**Crystals of space group P-43m that contain sulfur: elastic constant C12, elastic constant C11, lattice parameter a and minimum direct gap**

We ran PBE in CP2K on 6 crystals of space group P-43m that contain sulfur. What came out is the elastic constant C12, elastic constant C11, lattice parameter a and minimum direct gap you see in the table.

| crystal | C12 (GPa) | C11 (GPa) | a (Å) | minimum direct gap (eV) |
|---|---|---|---|---|
| K4SnS4 | 10 | 28.2 | 6.6021 | 1.74 |
| Rb4SnS4 | 7 | 24.0 | 6.8716 | 1.76 |
| NbAg3S4 | 8 | 50.1 | 6.1172 | 1.96 |
| Cs4SnS4 | 7 | 18.6 | 7.1879 | 2.00 |
| NbCu3S4 | 13 | 93.2 | 5.5449 | 2.05 |
| Li3NbS4 | 1 | 28.2 | 6.0957 | 3.03 |

For the lattice parameter a, the two ends are Cs4SnS4 at 7.1879 Å and NbCu3S4 at 5.5449 Å. The lattice parameter a and the elastic constant C11 mostly pull in opposite directions. The crystals with the larger lattice parameter a tend to have the lower elastic constant C11. But look at NbAg3S4 and Li3NbS4. NbAg3S4 has the larger lattice parameter a, 6.1172 Å against 6.0957 Å. Yet its elastic constant C11 is higher: 50.1 GPa against 28.2 GPa. Take K4SnS4 6.6021 Å, Rb4SnS4 6.8716 Å, Cs4SnS4 7.1879 Å. One element swaps for the next one down the group. The lattice parameter a rises each time. Average the lattice parameter a over the 3 crystals that contain niobium. You get 5.9193 Å. Over the rest, 6.8872 Å.